For 9 point defects in crystals that contain copper we calculated the defect formation energy and density of states near the Fermi level with PBE in SIESTA. The values are set out in the following table.

| crystal | crystal structure | defect | defect formation energy (eV) | DOS within 0.4 eV of the Fermi level (states/eV per atom) |
|---|---|---|---|---|
| MgCuAs | P4/nmm | As vacancy, cell of 23 atoms | 2.0 | 0.145 |
| Be4AlCu | Imm2 | Be vacancy (12-fold site), −4.5% biaxial strain in the (110) plane, cell of 35 atoms | 0.5 | 0.182 |
| Al3Cu2 | P-3m1 | O interstitial, cell of 31 atoms | -2.6 | 0.251 |
| ZnNiCu2 | P4/mmm | Cu vacancy, cell of 31 atoms | 1.6 | 0.338 |
| Al2CuRh | P4/mmm | Rh-on-Cu antisite, cell of 32 atoms | -1.7 | 0.339 |
| CaCu5 | P6/mmm | Cu interstitial, cell of 37 atoms | 1.1 | 0.396 |
| CaCu2O3 | Pmmn | Ca vacancy, cell of 23 atoms | 7.5 | 0.416 |
| MgZrCu2C2 | P4/mmm | Cu vacancy, cell of 23 atoms | 1.7 | 0.471 |
| Al4CoCu | P4/mmm | Co-on-Al antisite, cell of 24 atoms | 0.2 | 0.522 |

The density of states near the Fermi level ranges from 0.145 states/eV per atom for the As vacancy in MgCuAs to 0.522 states/eV per atom for the Co-on-Al antisite in Al4CoCu. No clear trend links defect formation energy with density of states near the Fermi level across these crystals.

The defects are neutral, and their energies are for atoms exchanged with the pure elements.